### Crystals of space group C2: density and mean nearest-neighbour distance

We calculated the density and mean nearest-neighbour distance for 15 crystals of space group C2, using PET-MAD-S 1.6 in UPET, and collected the results in the table that follows. Keep in mind that the mean atomic mass is fixed by the formula and isn't calculated.

\begin{tabular}{lrrr}
\hline
crystal & density (g/cm³) & mean atomic mass (u) & mean nearest-neighbour distance (Å) \\
\hline
Ge2CO6 & 4.20 & 28.14 & 1.54 \\
TiSi2O6 & 2.56 & 22.23 & 1.64 \\
SiGe3O8 & 3.55 & 31.16 & 1.69 \\
Si5C7 & 3.22 & 18.71 & 1.75 \\
Ti2GeO6 & 2.92 & 29.37 & 1.77 \\
Ge4PbO9 & 5.97 & 45.84 & 1.81 \\
Al2Ga2P3N & 3.56 & 37.54 & 2.11 \\
AlIn4As3N2 & 5.85 & 73.90 & 2.22 \\
Ge2SeS3 & 3.51 & 53.40 & 2.25 \\
Cu4SiSn3P8 & 4.56 & 55.39 & 2.31 \\
SiSnSe4 & 4.09 & 77.11 & 2.35 \\
Si3Sn & 3.97 & 50.74 & 2.42 \\
Al2In2SeS5 & 4.28 & 52.29 & 2.47 \\
TiMoSi3Ge & 5.98 & 50.12 & 2.54 \\
TaNb3P4 & 7.61 & 72.95 & 2.54 \\
\hline
\end{tabular}

Looking across the table, a larger mean nearest-neighbour distance tends to come with a higher mean atomic mass. An exception is TiMoSi3Ge: its mean nearest-neighbour distance is larger than that of AlIn4As3N2 (2.54 Å against 2.22 Å), yet its mean atomic mass is lower (50.12 u against 73.90 u).